# Debye temperature and volume per atom of crystals of space group Imma

Using the unnamed code with r2SCAN, we calculated the Debye temperature and volume per atom for 8 crystals of space group Imma. The table shows what came out.

\begin{tabular}{lrr}
\hline
crystal & elastic Debye temperature (K) & volume per atom (Å³) \\
\hline
Ca3SiSe & 253 & 30.928 \\
Ca3GeS & 286 & 28.427 \\
Ca3SiS & 318 & 28.348 \\
La2ZrHfO7 & 496 & 14.292 \\
Mg2SnO4 & 583 & 11.538 \\
YAlO3 & 685 & 10.117 \\
MgGa2O4 & 668 & 10.093 \\
ZnAlGaO4 & 658 & 9.867 \\
\hline
\end{tabular}

On the whole, the volume per atom goes down as the Debye temperature goes up: where the Debye temperature is higher, the volume per atom tends to be smaller. YAlO3 and ZnAlGaO4 go against this. Although YAlO3 has the higher Debye temperature of the two, 685 K against 658 K, its volume per atom is larger, 10.117 Å³ against 9.867 Å³.